## Maximum atomic spin moment and density of states near the Fermi level across a set of point defects in crystals that contain niobium

In Quantum ESPRESSO, with PBEsol, the maximum atomic spin moment and density of states near the Fermi level were calculated for 10 point defects in crystals that contain niobium, and the table reports the results.

| crystal | crystal structure | defect | max. spin moment of an atom (μB) | DOS within 0.4 eV of the Fermi level (states/eV per atom) |
|---|---|---|---|---|
| Sr2NbRuO6 | I4/m | Nb-on-Sr antisite, cell of 30 atoms | 0.0 | 0.23 |
| Nb5C2N3 | P-6m2 | 20% Ti | 0.2 | 0.48 |
| NbAl2Co | P4/mmm | 25% Hf | 0.4 | 0.76 |
| TaNbAlCo | F-43m | W-doped, cell of 32 atoms | 0.7 | 1.17 |
| NbVO4 | P-42_1m | Nb vacancy, cell of 23 atoms | 0.8 | 0.25 |
| NbMnSi | P-62m | 11.1% Ga | 1.1 | 0.77 |
| TaNbCo4 | F-43m | Co-on-Ta antisite, cell of 24 atoms | 1.1 | 1.42 |
| Nb4VSe8 | P6_3/mmc | Se vacancy (3-fold site), cell of 25 atoms | 1.7 | 0.46 |
| Ti4Nb3Al9 | P4/mmm | Mn-doped, cell of 32 atoms | 2.6 | 0.62 |
| Ba2NbFeO6 | P4/mmm | 12.5% La | 3.3 | 0.23 |

In this table, the maximum atomic spin moment and the density of states near the Fermi level show no clear relation. The largest maximum atomic spin moment in the table belongs to Ba2NbFeO6 with 12.5% La (3.3 μB), the smallest to the Nb-on-Sr antisite in Sr2NbRuO6 (0.0 μB).